The table below lists net spin moment per atom and density for 7 crystals of space group P-6m2. All values were calculated with PBEsol in VASP 6.6.1.

```
crystal	net moment per atom (μB)	density (g/cm³)
MnCN2	0.00	3.59
GdYN2	1.75	6.65
ScMn6Si3Sn3	0.89	7.06
TaMn6Al3As3	0.88	7.73
InNi9Sn2	0.28	8.96
TaMnFe4	1.40	10.64
NiPtRh6	0.33	13.44
```

Knowing the net spin moment per atom of a crystal here tells you little about its density. GdYN2 comes out with the largest net spin moment per atom, 1.75 μB. At the other end is MnCN2, with 0.00 μB.